### Crystals of space group Pa-3: maximum atomic spin moment, density and mean nearest-neighbour distance

The numbers below are calculated, not measured: maximum atomic spin moment, density and mean nearest-neighbour distance for 8 crystals of space group Pa-3, obtained with PBEsol in VASP.

```
crystal	max. spin moment of an atom (μB)	density (g/cm³)	mean nearest-neighbour distance (Å)
MnO2	2.784	5.67	1.91
CrS2	2.278	4.33	2.33
MoAs2	1.733	6.90	2.54
MoTe2	1.701	7.90	2.75
NiN2O6	1.555	3.05	1.35
FeSb2	1.409	8.14	2.57
MnSe2	1.171	7.25	2.40
MnS2	1.097	4.92	2.25
```

In this set, MnO2 has the largest maximum atomic spin moment, 2.784 μB, and MnS2 the smallest, 1.097 μB. Maximum atomic spin moment and density don't seem to be connected in any obvious way here. Along MnO2 2.784 μB, MnS2 1.097 μB, MnSe2 1.171 μB, where only one element changes down a group, the maximum atomic spin moment is not monotonic.